The table lists the calculated bulk modulus, shear modulus, effective electron mass and lattice parameter a of 7 crystals of space group Imm2 that contain arsenic, obtained with LDA in CP2K 2026.2.

| crystal | bulk modulus (GPa) | shear modulus (GPa) | electron mass (mₑ) | a (Å) |
|---|---|---|---|---|
| Ga3As2P | 78.70 | 49.3 | 0.05 | 3.92 |
| AlIn4AsP4 | 71.67 | 34.9 | 0.06 | 4.10 |
| Al2InAs3 | 69.19 | 37.4 | 0.08 | 4.07 |
| Al3SbAs2 | 67.34 | 38.7 | 0.35 | 4.10 |
| AlGa2SbAs2 | 66.60 | 39.9 | 0.04 | 4.09 |
| Al3Sb2As | 61.45 | 35.2 | 0.35 | 4.21 |
| Al2GaSb2As | 60.89 | 35.6 | 0.15 | 4.21 |

Crystals that contain antimony, 4 in number, average a lattice parameter a of 4.15 Å, the others 4.03 Å. A larger lattice parameter a tends to go with a lower bulk modulus. The tendency does not hold for AlIn4AsP4 and AlGa2SbAs2: the lattice parameter a of AlIn4AsP4 is larger (4.10 Å against 4.09 Å), while its bulk modulus is higher (71.67 GPa against 66.60 GPa).